Band gaps for crystals that contain sulfur

The table below lists the band gaps of 10 crystals that contain sulfur, calculated with PBE+U in GPAW 26.7.0. Structural relaxation was carried out separately, with PBE, prior to these calculations. The mean atomic mass follows from the formula alone and was not calculated.

| crystal | band gap (eV) | mean atomic mass (u) |
|---|---|---|
| MnFeS2O8 (C2/m) | 3.515 | 25 |
| LaCoSO2 (Pmm2) | 0.000 | 52 |
| MnCu2SnS4 (I-42m) | 0.194 | 54 |
| MnSO4 (Cmcm) | 3.563 | 25 |
| FeCo3S8 (R-3) | 0.000 | 41 |
| FeSO4 (Cmcm) | 3.455 | 25 |
| CaPdSO (Pmmm) | 0.000 | 49 |
| MnZnSO (P3m1) | 0.631 | 42 |
| CaCuSO (Pmmm) | 0.000 | 38 |
| La2ZnNiS6 (R-3) | 0.000 | 59 |

Crystals with a larger band gap tend to have a lower mean atomic mass, although the trend is not strict. Compare MnCu2SnS4 with FeCo3S8. The band gap is 0.194 eV for MnCu2SnS4 and 0.000 eV for FeCo3S8, so it is larger for MnCu2SnS4, yet the mean atomic mass of MnCu2SnS4, 54 u, is higher than the 41 u of FeCo3S8. The 3 crystals that contain iron have a mean band gap of 2.323 eV, against 0.627 eV for the others.